**Table: electron affinity, ionisation energy and minimum direct gap of films that contain lithium**

Below are 6 films that contain lithium. Their electron affinity, ionisation energy and minimum direct gap come from calculations with HSE06, run in VASP 6.6.1. Before these calculations, each structure had been relaxed with r2SCAN.

\begin{tabular}{lrrrrr}
\hline
crystal & crystal structure & film & electron affinity (eV) & ionisation energy (eV) & minimum direct gap (eV) \\
\hline
Li2SnF6(10-10) & P-31m & 17.5 Å & 2.82 & 10.581 & 7.82 \\
LiSbO3(11-20) & R-3 & 5.2 Å & 4.55 & 8.190 & 3.65 \\
LiTaO2(11-20) & P6\_3/mmc & 7.2 Å & 2.57 & 3.224 & 0.65 \\
Li2TiF6(001) & P4\_2/mnm & 18.1 Å & 3.27 & 9.975 & 6.71 \\
Li5NCl2(11-20) & R-3m & 5.4 Å & 1.37 & 3.784 & 2.42 \\
LiTaO3(11-20) & R3c & 7.8 Å & 3.50 & 8.111 & 4.62 \\
\hline
\end{tabular}

The minimum direct gap is largest for Li2SnF6(10-10) (7.82 eV) and smallest for LiTaO2(11-20) (0.65 eV). Most crystals with a higher ionisation energy also have a larger minimum direct gap. This is a tendency, not a strict rule. The tendency does not hold everywhere. Take LiSbO3(11-20) and LiTaO3(11-20). The ionisation energy of LiSbO3(11-20) is 8.190 eV and that of LiTaO3(11-20) is 8.111 eV, so LiSbO3(11-20) has the higher ionisation energy. Even so, the minimum direct gap of LiSbO3(11-20) is smaller than that of LiTaO3(11-20), 3.65 eV compared with 4.62 eV.